This table gives calculated values of formation energy, lattice parameter a and maximum atomic spin moment for 6 crystals of space group Aea2 that contain oxygen. The calculations were done with PBE+U in VASP 6.6.1.

| crystal | formation energy (eV/atom) | a (Å) | max. spin moment of an atom (μB) |
|---|---|---|---|
| Li4FeAgO4 | −1.715 | 4.92 | 4.19 |
| Li5MnO4 | −2.086 | 4.59 | 3.75 |
| CaV2Bi2O9 | −2.314 | 5.46 | 0.00 |
| Sr3MnCrO7 | −2.661 | 5.48 | 3.02 |
| SrTa2Cr2O9 | −2.939 | 5.56 | 2.99 |
| Ba3TaMnO7 | −3.076 | 5.74 | 3.94 |

The formation energy ranges from −3.076 eV/atom for Ba3TaMnO7 up to −1.715 eV/atom for Li4FeAgO4. In most cases, a crystal whose lattice parameter a is larger has a lower formation energy. Compared with Li5MnO4, Li4FeAgO4 has the larger lattice parameter a (4.92 Å against 4.59 Å), yet its formation energy of −1.715 eV/atom is higher than the −2.086 eV/atom of Li5MnO4.